### Crystals of space group R3m: calculated volume per atom and net spin moment per atom

Below are volume per atom and net spin moment per atom of 11 crystals of space group R3m. They come from PBE calculations run in VASP 6.6.1. The mean atomic mass comes directly from the formula, not from the calculations.

```
crystal     volume per atom (Å³)  mean atomic mass (u)  net moment per atom (μB)
Ta3NbCo8                    12.6                 92.27                       0.2
Sr3MgNi14                   14.6                 61.60                       0.3
GdAgS2                      27.0                 82.31                       1.8
Mn2CoAgSb2                  19.1                 86.70                       1.3
V13Al9Fe8                   13.0                 45.06                       0.1
Mn2TeS                      26.5                 67.38                       2.4
CoNi3N                      10.7                 49.80                       0.1
MgFe4NiO8                   10.7                 31.03                       0.8
LuCrFeO4                    12.3                 49.54                       1.1
Mn5Ga2C3                    10.7                 45.02                       0.0
Mg3Cu4O7                    11.9                 31.36                       0.1
```

Sorting by the volume per atom roughly sorts the crystals by the net spin moment per atom as well, in the same direction. V13Al9Fe8 and MgFe4NiO8 go against the tendency. The volume per atom is larger for V13Al9Fe8, at 13.0 Å³ against 10.7 Å³. Its net spin moment per atom is still smaller, at 0.1 μB against 0.8 μB.